For 13 crystals of three elements I calculated the band gaps with WC, using ABINIT 10.8.3. The results are in the table. I used structures that had been relaxed beforehand with PBEsol. The mean atomic mass was not a result of the calculations but followed from the formula.

| crystal | band gap (eV) | mean atomic mass (u) |
|---|---|---|
| Li8PbO6 (R-3) | 2.51 | 23.9 |
| AlBP2 (P3m1) | 0.30 | 24.9 |
| Ga2PN (P3m1) | 0.00 | 46.1 |
| TiAl2Rh (P-6m2) | 0.00 | 51.2 |
| TiAl2Ag (P-6m2) | 0.00 | 52.4 |
| Al3Sb2As (P3m1) | 0.36 | 66.6 |
| AlInAs2 (P-4m2) | 0.60 | 72.9 |
| HfNbC2 (P4/mmm) | 0.00 | 73.9 |
| Cs2IrCl6 (Fm-3m) | 0.00 | 74.5 |
| Cs2PtCl6 (Fm-3m) | 1.93 | 74.8 |
| Sc4Te3Se3 (C2) | 0.65 | 80.0 |
| CdPbTe2 (Cm) | 0.00 | 143.7 |
| CsPbI3 (cubic perovskite) | 1.18 | 144.2 |

The 3 crystals that contain lead had a mean band gap of 1.23 eV, against 0.38 eV for the rest. There was no clear trend between the band gap and the mean atomic mass in this set.

With WC, calculated band gaps tend to come out smaller than the measured values.